We calculate the Fermi velocities of 16 crystals that contain vanadium with PBEsol in FLEUR and collect the values in the table below. The structures come from a prior relaxation with r2SCAN. Unlike the other columns, the mean atomic mass follows directly from the formula.

\begin{tabular}{lrrr}
\hline
crystal & structure & mean atomic mass (u) & mean Fermi velocity (×10⁵ m/s) \\
\hline
VGa & Cmcm & 60.3 & 2.66 \\
VRu3 & Cu3Au type & 88.5 & 4.37 \\
VMn3 & Cu3Au type & 53.9 & 3.56 \\
TiVN2 & P4/mmm & 31.7 & 5.00 \\
MgVN2 & P3m1 & 25.8 & 1.16 \\
V2Sn & I4/mmm & 73.5 & 3.19 \\
TiVSi2 & Pmmm & 38.7 & 3.79 \\
ZrVN2 & R-3m & 42.5 & 4.33 \\
VCo3 & Cu3Au type & 56.9 & 2.77 \\
VB2 & P6/mmm & 24.2 & 4.95 \\
TiVSiGe & Cmm2 & 49.9 & 3.04 \\
V2Ga & I4/mmm & 57.2 & 2.64 \\
V2CrFe & Heusler & 52.4 & 2.77 \\
VW3 & Cmmm & 150.6 & 6.11 \\
TiVIrMo & F-43m & 96.7 & 3.21 \\
V2GaC & R-3m & 45.9 & 3.16 \\
\hline
\end{tabular}

The mean atomic mass and the Fermi velocity show no clear relation in this table.